### Calculated maximum gap near the Fermi level and change in volume per atom of point defects in crystals that contain indium

This table covers 12 point defects in crystals that contain indium. The columns give maximum gap near the Fermi level and change in volume per atom, calculated with r2SCAN in VASP.

```
crystal      crystal structure                      defect  max. gap near the Fermi level (eV)  change in volume (%)
AlGaIn2O6                P-6m2                     5.56% F                               2.281                   2.4
GaIn3P4                    R3m                    6.25% Se                               0.691                   1.7
Al2Ga3InP6                Pmm2  Cd-doped, cell of 24 atoms                               1.509                   1.7
AlIn5N6                     R3                     16.7% O                               0.240                   1.5
In6SbAs2P3                P31m  Sn-doped, cell of 36 atoms                               0.232                   0.9
Al4In2As3P3                 Cm                    11.1% Si                               1.501                   0.5
AlIn3As4                 P-43m  Ge-doped, cell of 32 atoms                               0.598                   0.2
AlIn2As3                 I-4m2  Si-doped, cell of 30 atoms                               0.782                   0.1
InAgSe2                  I-42d                    12.5% Zn                               0.309                  −0.1
Al2GaIn2Sb5                 Cm                    16.7% Hg                               0.620                  −0.4
Sc4InN5                   I4/m  Sn-doped, cell of 40 atoms                               1.268                  −0.4
In2CdSe4                 P-42m   S-doped, cell of 28 atoms                               1.348                  −0.7
```

The change in volume per atom is largest for AlGaIn2O6 with 5.56% F (2.4 %) and smallest for S-doped In2CdSe4 (−0.7 %). No clear link between the change in volume per atom and the maximum gap near the Fermi level appears here. The mean change in volume per atom is 1.3 % for the 4 crystals that contain gallium. It is 0.2 % for the rest.